Maximum shift of a host atom and outward shift of the neighbours of point defects in crystals that contain tin

This table shows the maximum shift of a host atom and outward shift of the neighbours of 13 point defects in crystals that contain tin. None of the values is measured: all were calculated in LAMMPS with rigid-ion Morse.

```json
[
  {"crystal": "Si3SnO8", "crystal structure": "C2", "defect": "Sn-on-Si antisite (site 1 of 2), cell of 24 atoms", "max. shift of a host atom (Å)": 0.35, "mean outward shift of neighbours (Å)": 0.28},
  {"crystal": "Si2GeSnO8", "crystal structure": "Cmm2", "defect": "Sn-on-Si antisite (site 2 of 2), cell of 24 atoms", "max. shift of a host atom (Å)": 0.18, "mean outward shift of neighbours (Å)": 0.13},
  {"crystal": "Mg2GeSnO6", "crystal structure": "R3", "defect": "Sn-on-Ge antisite, cell of 40 atoms", "max. shift of a host atom (Å)": 0.15, "mean outward shift of neighbours (Å)": 0.12},
  {"crystal": "TiGe2SnO8", "crystal structure": "Cmmm", "defect": "Sn-on-Ge antisite, cell of 24 atoms", "max. shift of a host atom (Å)": 0.11, "mean outward shift of neighbours (Å)": 0.10},
  {"crystal": "Ba2TiSnO6", "crystal structure": "Fm-3m", "defect": "Sn-on-Ti antisite, cell of 40 atoms", "max. shift of a host atom (Å)": 0.05, "mean outward shift of neighbours (Å)": 0.05},
  {"crystal": "Ba3ZrSn2O9", "crystal structure": "P4/mmm", "defect": "Zr-on-Sn antisite, cell of 30 atoms", "max. shift of a host atom (Å)": 0.04, "mean outward shift of neighbours (Å)": 0.03},
  {"crystal": "SiGe2SnO8", "crystal structure": "P2", "defect": "Si-on-Ge antisite (site 1 of 2), cell of 24 atoms", "max. shift of a host atom (Å)": 0.16, "mean outward shift of neighbours (Å)": -0.01},
  {"crystal": "MgZnSnO4", "crystal structure": "Imma", "defect": "Zn-on-Mg antisite, cell of 28 atoms", "max. shift of a host atom (Å)": 0.02, "mean outward shift of neighbours (Å)": -0.02},
  {"crystal": "Ba2ZrSnO6", "crystal structure": "Fm-3m", "defect": "Sn-on-Zr antisite, cell of 40 atoms", "max. shift of a host atom (Å)": 0.03, "mean outward shift of neighbours (Å)": -0.03},
  {"crystal": "SiGeSn2O8", "crystal structure": "P2/m", "defect": "Si-on-Ge antisite, cell of 48 atoms", "max. shift of a host atom (Å)": 0.22, "mean outward shift of neighbours (Å)": -0.04},
  {"crystal": "GeSn3O8", "crystal structure": "C2/m", "defect": "Ge-on-Sn antisite (site 1 of 2), cell of 36 atoms", "max. shift of a host atom (Å)": 0.13, "mean outward shift of neighbours (Å)": -0.11},
  {"crystal": "Zn2GeSnO6", "crystal structure": "R3", "defect": "Ge-on-Sn antisite, cell of 40 atoms", "max. shift of a host atom (Å)": 0.18, "mean outward shift of neighbours (Å)": -0.12},
  {"crystal": "Si2SnO6", "crystal structure": "C2", "defect": "Si-on-Sn antisite, cell of 36 atoms", "max. shift of a host atom (Å)": 0.45, "mean outward shift of neighbours (Å)": -0.30}
]
```

No clear connection between the outward shift of the neighbours and the maximum shift of a host atom can be seen among the crystals listed.